The table below gathers 11 crystals of space group R3m and gives their elastic constant C12, elastic constant C33 and volume per atom, all calculated with PBEsol in the unnamed code.

```
crystal,C12 (GPa),C33 (GPa),volume per atom (Å³)
GaIn3N4,101,279.59,14.5
Ga2In5N7,100,285.84,14.3
SrZrO2,94,99.38,18.7
ZnAlSeN,66,233.53,15.5
Zn5Cd2S7,54,136.63,20.7
Al3Ga2AsP4,52,163.41,20.8
AlGa3InP5,49,164.22,21.2
Hg5Se4S,43,83.65,28.1
InAlSb2,31,90.63,31.8
MgCd4Te5,31,64.86,34.0
Ga4CdBi4S,28,83.26,30.3
```

Ga2In5N7 has the smallest volume per atom in the table (14.3 Å³), and MgCd4Te5 the largest (34.0 Å³). Broadly speaking, a larger volume per atom goes hand in hand with a lower elastic constant C12 in this table. The trend does not always hold. MgCd4Te5 has a larger volume per atom than Ga4CdBi4S (34.0 Å³ against 30.3 Å³), yet its elastic constant C12 is higher: 31 GPa compared with 28 GPa. Taken as a group, the 3 crystals that contain nitrogen reach an average volume per atom of 14.8 Å³, whereas the rest average 25.7 Å³. It is worth keeping in mind that such calculations do not reveal whether every one of these crystals can be synthesised. Some are known only as theoretical structures.